**Data on formation energy, transverse speed of sound and Young's modulus for crystals that contain silver**

Using MACE at the MACE-MPA-0 level, we calculated the formation energy, transverse speed of sound and Young's modulus of 14 crystals that contain silver. The table summarizes the results.

| crystal | formation energy (eV/atom) | transverse speed of sound (km/s) | Young's modulus (GPa) |
|---|---|---|---|
| AgRh3 (P4/mmm) | 0.1487 | 2.56 | 197.1 |
| CoCu2Ag2Rh3 (P1) | 0.1936 | 2.24 | 138.3 |
| Co2Ag3 (R-3m) | 0.3833 | 2.06 | 109.4 |
| Ni2Cu3AgSn2 (Amm2) | -0.0149 | 2.01 | 100.3 |
| Cu4AgSn (C2) | 0.0542 | 1.75 | 76.8 |
| In2Co3Cu3Ag3Pd (P3m1) | 0.1774 | 1.82 | 76.5 |
| NiCu3Ag2Sn2 (Pm) | 0.0355 | 1.63 | 67.2 |
| CuAgAu4Sn6 (P3m1) | -0.1253 | 1.23 | 41.8 |
| In3AgSb2Se2 (P-4m2) | -0.2674 | 1.59 | 37.0 |
| Ga2Ag2TeSe3 (Fmm2) | -0.3983 | 1.56 | 36.5 |
| Cs2K3AgTeO2 (P-4m2) | -1.0310 | 1.70 | 25.7 |
| In3Ag3Sb2 (Pmm2) | 0.0408 | 1.13 | 25.2 |
| Ca2AlAgTe4 (I-42m) | -0.8580 | 1.32 | 19.2 |
| Cs2CuAgO2 (C2/m) | -0.9612 | 1.10 | 14.8 |

The transverse speed of sound spans from 1.10 km/s for Cs2CuAgO2 to 2.56 km/s for AgRh3. In most cases, the transverse speed of sound is higher where the Young's modulus is higher. Compared with Cs2K3AgTeO2, CuAgAu4Sn6 has a higher Young's modulus, 41.8 GPa against 25.7 GPa, and nevertheless a lower transverse speed of sound, 1.23 km/s against 1.70 km/s. Crystals that contain cobalt, 3 in number, average 2.04 km/s in transverse speed of sound, while the rest average 1.60 km/s.